**Data on crystals that contain gallium: elastic constant C13, entropy at 298 K, estimated Vickers hardness and linear thermal expansion coefficient at 300 K**

Each of the 10 crystals that contain gallium below appears with its elastic constant C13, entropy at 298 K, estimated Vickers hardness and linear thermal expansion coefficient at 300 K, computed with PBEsol in VASP 6.6.1.

```
crystal     structure  C13 (GPa)  entropy at 298 K (J/(K·mol of atoms))  estimated Vickers hardness (GPa)  linear thermal expansion at 300 K (×10⁻⁶/K)
Ga2InN3          P3m1         87                                  18.93                              12.0                                            4
Ga2PN            P3m1         59                                  22.88                               8.6                                            6
Ga3P2N          I-4m2         77                                  24.04                               9.2                                            6
Ga3InP4         I-42m         58                                  28.00                               7.0                                            5
Ga3AsP2         I-4m2         56                                  28.52                               7.5                                            5
Ga3AsP2          P3m1         37                                  28.58                               7.5                                            5
GaIn3P4         P-4m2         55                                  30.90                               5.4                                            5
Ga4SbAs2P       P-42m         48                                  33.18                               6.1                                            6
AlGa2SbAs2      I-4m2         46                                  33.35                               5.6                                            5
GaIn2SbAs2      I-4m2         42                                  39.45                               3.9                                            6
```

At 87 GPa, the elastic constant C13 of Ga2InN3 is the highest in the table, while Ga3AsP2 (P3m1) has the lowest, 37 GPa. In general, a higher elastic constant C13 goes with a lower entropy at 298 K in this table, though not in every case. This does not hold for Ga4SbAs2P and Ga3AsP2 (P3m1). The elastic constant C13 of Ga4SbAs2P is higher (48 GPa against 37 GPa), while its entropy at 298 K is higher (33.18 J/(K·mol of atoms) against 28.58 J/(K·mol of atoms)). A mean elastic constant C13 of 74 GPa holds for the 3 crystals that contain nitrogen, against 49 GPa for all others.